This table contains calculated values of the density of states near the Fermi level, degree of spin polarisation near the Fermi level and maximum atomic spin moment for 8 crystals that contain titanium. The calculations were made with vdW-DF2 in SIESTA. The crystal structures were relaxed with PBE before these calculations. Mean atomic masses are taken from the chemical formula and are not results of the calculations.

| crystal | structure | DOS within 0.2 eV of the Fermi level (states/eV per atom) | degree of spin polarisation (%) | max. spin moment of an atom (μB) | mean atomic mass (u) |
|---|---|---|---|---|---|
| TiAl4Mo | F222 | 1.12 | 0.34 | 0.149 | 42.0 |
| TiCo | CsCl type | 0.93 | 44.58 | 0.917 | 53.4 |
| YTiO3 | P6_3/mmc | 0.53 | 51.06 | 0.199 | 37.0 |
| CsTiSeO | Pmm2 | 0.41 | 82.26 | 0.904 | 68.9 |
| YTiO3 | R-3c | 0.35 | 91.53 | 0.826 | 37.0 |
| RbTiSeO | Pmm2 | 0.40 | 91.89 | 0.929 | 57.1 |
| KTiSeO | Pmm2 | 0.41 | 95.59 | 0.947 | 45.5 |
| TiVO4 | Cmmm | 0.49 | 99.94 | 0.942 | 27.1 |

Crystals with a higher degree of spin polarisation near the Fermi level tend to have a larger maximum atomic spin moment as well. YTiO3 (R-3c) does not follow this tendency. Compared with TiCo, it has the higher degree of spin polarisation near the Fermi level (91.53 % against 44.58 %), but the smaller maximum atomic spin moment (0.826 μB against 0.917 μB).